Using PBEsol in Quantum ESPRESSO 7.5, we computed the formation energy, band gap and volume per atom of 7 crystals of space group R-3c. The table summarizes what came out. Do not count the mean atomic mass among the computed results. It is fixed by the formula.

```
crystal  mean atomic mass (u)  formation energy (eV/atom)  band gap (eV)  volume per atom (Å³)
LiTaO3                     47                       -2.78           3.29                 10.52
Ca4PdO6                    33                       -2.41           1.83                 12.47
HfHgO3                     85                       -2.26           1.40                 12.94
AlInS3                     48                       -0.74           1.22                 19.04
PtPb4O6                   102                       -0.91           0.33                 16.30
V2O3                       30                       -2.37           0.00                  9.38
HgPbO3                     91                       -0.66           0.00                 14.05
```

The volume per atom spans a range from 9.38 Å³ for V2O3 up to 19.04 Å³ for AlInS3. Sorting by formation energy and by volume per atom gives broadly similar orders, since crystals with a higher formation energy tend to have a larger volume per atom. A counterexample: V2O3 (formation energy -2.37 eV/atom, volume per atom 9.38 Å³) and LiTaO3 (formation energy -2.78 eV/atom, volume per atom 10.52 Å³). The formation energy of V2O3 is higher, yet its volume per atom is smaller.

Band gaps from PBEsol usually come out below the measured ones.